Calculated density of states near the Fermi level and work function of films that contain titanium

Below are 10 films that contain titanium with their density of states near the Fermi level and work function, as calculated in VASP 6.6.1 with r2SCAN. Before these calculations, all structures were relaxed with PBEsol.

| crystal | crystal structure | film | DOS within 0.2 eV of the Fermi level (states/eV per atom) | work function (eV) |
|---|---|---|---|---|
| TiAl2(001) | I4_1/amd | 6.0 Å | 0.384 | 4.349 |
| TiNbN2(10-10) | P-3m1 | 7.6 Å | 0.550 | 3.974 |
| ZrTiSi2(010) | P2_1/m | 5.5 Å | 0.457 | 3.890 |
| TiVSi2(100) | Immm | 3.4 Å | 0.864 | 3.633 |
| HfTiN(010) | Cmmm | 11.2 Å | 0.765 | 3.595 |
| TiMoN(110) | I4_1md | 5.9 Å | 0.857 | 3.498 |
| TiS(11-20) | WC type | 9.7 Å | 0.583 | 3.488 |
| Zr2HfTiN2(010) | Amm2 | 15.2 Å | 0.667 | 3.308 |
| Ti4CN3(110) | P4/mmm | 6.3 Å | 0.330 | 3.014 |
| HfTi2CN2(110) | I4/mmm | 6.6 Å | 0.269 | 2.894 |

Of all crystals in the table, TiVSi2(100) has the highest density of states near the Fermi level (0.864 states/eV per atom) and HfTi2CN2(110) the lowest density of states near the Fermi level (0.269 states/eV per atom). The density of states near the Fermi level and the work function show no obvious trend against each other in this set.